# Table of work function and density of states near the Fermi level for films with (10-10) faces

The table lists work function and density of states near the Fermi level for 8 films with (10-10) faces. All values were calculated with r2SCAN+SOC in the unnamed plane-wave code.

| crystal | crystal structure | film | work function (eV) | DOS within 0.2 eV of the Fermi level (states/eV per atom) |
|---|---|---|---|---|
| AgPtBi2(10-10) | P-3m1 | 11.5 Å | 4.109 | 0.42 |
| TiReSi(10-10) | – | 8 Å, Re at the surface | 4.571 | 0.70 |
| Ti2ReWSi2(10-10) | – | 8 Å, W at the surface | 4.597 | 0.79 |
| TaN(10-10) | P-62m | 16.3 Å | 4.560 | 0.23 |
| Ta3V2N5(10-10) | – | 7 Å, V at the surface | 3.978 | 0.49 |
| Ta3Nb2N5(10-10) | – | 7 Å, Nb at the surface | 4.169 | 0.41 |
| Ti2ReMoSi2(10-10) | – | 8 Å, Mo at the surface | 4.460 | 0.84 |
| WB3(10-10) | R-3m | 6.0 Å | 5.389 | 0.34 |

In this table the work function and the density of states near the Fermi level show no clear relation. Crystals that contain rhenium number 3. Their density of states near the Fermi level averages 0.78 states/eV per atom. The rest average 0.38 states/eV per atom.